**Manganese-doped crystals that contain carbon: calculated substitution energy, distance to the site's neighbours and change in volume per atom**

Using MACE with MACE-MPA-0, the substitution energy, distance to the site's neighbours and change in volume per atom were calculated for 11 manganese-doped crystals that contain carbon, and the table below presents them side by side.

| crystal | crystal structure | defect | substitution energy (eV) | mean distance to neighbours (Å) | change in volume (%) |
|---|---|---|---|---|---|
| HfC | rock salt | Mn-doped, cell of 32 atoms | 3.88 | 2.271 | -1.38 |
| Hf4TiC5 | R-3m | Mn-doped, cell of 30 atoms | 3.56 | 2.230 | -1.89 |
| TiTaNbC3 | P3m1 | Mn-doped, cell of 24 atoms | 3.08 | 2.177 | -0.59 |
| TiTaC2 | P4/mmm | Mn-doped, cell of 32 atoms | 2.88 | 2.176 | -0.75 |
| SiC | P6_3mc | Mn-doped, cell of 32 atoms | 2.40 | 1.914 | -0.10 |
| TaC | rock salt | Mn-doped, cell of 32 atoms | 2.19 | 2.210 | -0.69 |
| ZrTi2VC4 | Pmmm | Mn-doped, cell of 32 atoms | 1.89 | 2.126 | -0.45 |
| MoC | WC type | Mn-doped, cell of 36 atoms | 1.20 | 2.117 | -0.93 |
| Ti8C5 | R-3m | Mn-doped, cell of 26 atoms | 1.05 | 2.023 | -0.92 |
| Re2C | P6_3/mmc | Mn-doped, cell of 24 atoms | 0.27 | 2.099 | -1.39 |
| Ni3C | R-3c | Mn-doped, cell of 32 atoms | -0.16 | 1.939 | 0.50 |

- Mn-doped HfC stands out with a substitution energy of 3.88 eV, the highest in the table, while the substitution energy of Mn-doped Ni3C, at -0.16 eV, is the lowest.
- The table suggests that the distance to the site's neighbours follows the substitution energy in the same direction, so that a higher substitution energy generally goes along with a larger distance to the site's neighbours.
- Mn-doped SiC and Mn-doped MoC run against this tendency. Mn-doped SiC has the higher substitution energy (2.40 eV against 1.20 eV), while its distance to the site's neighbours of 1.914 Å is smaller than the 2.117 Å of Mn-doped MoC.

Each defect here is neutral, and its energy is calculated for atoms exchanged with the pure elements.